### Calculated formation energy and band gap of crystals of space group R-3

Here we list 9 crystals of space group R-3 together with their formation energy and band gap. The values are results of PBE calculations that we run in GPAW 26.7.0. We take the mean atomic mass from the formula, not from the calculations.

| crystal | formation energy (eV/atom) | band gap (eV) | mean atomic mass (u) |
|---|---|---|---|
| Ba2TaAsS6 | −1.17 | 0.719 | 72.29 |
| Na2NiO6 | −0.65 | 0.000 | 22.30 |
| TiGeO3 | −2.27 | 1.437 | 33.70 |
| V2Te3 | −0.32 | 0.000 | 96.94 |
| CaZrO3 | −3.31 | 4.795 | 35.86 |
| CsBiF6 | −2.25 | 3.030 | 56.98 |
| Fe5CuSe6 | −0.09 | 0.000 | 68.05 |
| TiZnO3 | −2.36 | 3.047 | 32.25 |
| Ba2TaSbS6 | −1.23 | 0.629 | 76.97 |

The table shows a tendency for formation energy to fall where band gap rises. One departure is seen for Ba2TaAsS6, whose band gap of 0.719 eV is larger than the 0.629 eV of Ba2TaSbS6, while its formation energy of −1.17 eV/atom is higher than the −1.23 eV/atom of Ba2TaSbS6.